# Calculated density, minimum direct gap and volume per atom of crystals that contain indium

The entries of the following table give the density, minimum direct gap and volume per atom of 12 crystals that contain indium, as computed with RPBE in VASP 6.6.1.

```
crystal      structure  density (g/cm³)  minimum direct gap (eV)  volume per atom (Å³)
Sc5InN6           P2/m            4.862                    0.605                12.058
AlInAsP           P3m1            4.034                    0.617                25.491
InP        zinc blende            4.447                    0.415                27.220
ScInN2            Pmmn            6.195                    1.678                12.583
ScAl2InO6        I-42m            5.046                    1.645                10.192
AlInAs2            R3m            4.461                    0.319                27.141
Al5InP6           P31m            2.729                    2.115                22.087
ScAl2InN4          R3m            5.292                    2.393                10.581
VInSi2O8         I-4m2            4.519                    1.028                10.716
AlInAs2          P-4m2            4.475                    0.434                27.056
Sc3In2N5        I4/mmm            5.801                    0.471                12.438
InFe2BiO6           R3            6.991                    0.826                12.624
```

The minimum direct gap and the volume per atom broadly move in opposite directions. Where the minimum direct gap is larger, the volume per atom is usually smaller. Comparing Al5InP6 with Sc5InN6 shows a departure from the tendency: Al5InP6 has the larger minimum direct gap (2.115 eV versus 0.605 eV) but the larger volume per atom (22.087 Å³ versus 12.058 Å³). A further exception is found in AlInAsP and Sc3In2N5. With 0.617 eV, AlInAsP has a larger minimum direct gap than Sc3In2N5, which has 0.471 eV, but the volume per atom of AlInAsP, 25.491 Å³, is larger than the 12.438 Å³ of Sc3In2N5. The minimum direct gap ranges from 0.319 eV for AlInAs2 (R3m) to 2.393 eV for ScAl2InN4. For Sc5InN6 and AlInAsP, the minimum direct gap takes almost the same value (0.605 eV and 0.617 eV), whereas the volume per atom clearly does not (12.058 Å³ and 25.491 Å³).